## The maximum atomic spin moment and density of states near the Fermi level of some films with (001) faces

The table lists the maximum atomic spin moment and density of states near the Fermi level of 11 films with (001) faces. All values were calculated with r2SCAN in VASP. The structures used here come from an earlier relaxation with PBE.

\begin{tabular}{lrrrr}
\hline
crystal & crystal structure & film & max. spin moment of an atom (μB) & DOS within 0.2 eV of the Fermi level (states/eV per atom) \\
\hline
Ni3Pd2(001) & C2/m & 10.9 Å & 1.0 & 1.1 \\
CoSe2(001) & Pa-3 & 8.8 Å & 1.1 & 0.3 \\
V4GaS8(001) & F-43m & 14.6 Å & 1.6 & 0.2 \\
Co3Cu2(001) & Immm & 19.0 Å & 1.9 & 0.8 \\
Co5Ru(001) & P2/m & 18.6 Å & 2.0 & 0.8 \\
Co3Ir2(001) & Immm & 19.4 Å & 2.1 & 1.1 \\
FeB(001) & Cmcm & 10.3 Å & 2.2 & 0.5 \\
CrP(001) & Pnma & 8.9 Å & 2.6 & 0.5 \\
FeGe(001) & P2\_13 & 9.3 Å & 2.6 & 0.7 \\
MnB(001) & Pnma & 4.1 Å & 3.5 & 0.5 \\
Cs2Mo(001) & Pnma & 6.3 Å & 4.0 & 0.8 \\
\hline
\end{tabular}

The largest maximum atomic spin moment belongs to Cs2Mo(001), with 4.0 μB. The smallest maximum atomic spin moment belongs to Ni3Pd2(001), with 1.0 μB. We see no clear link between the maximum atomic spin moment and the density of states near the Fermi level here.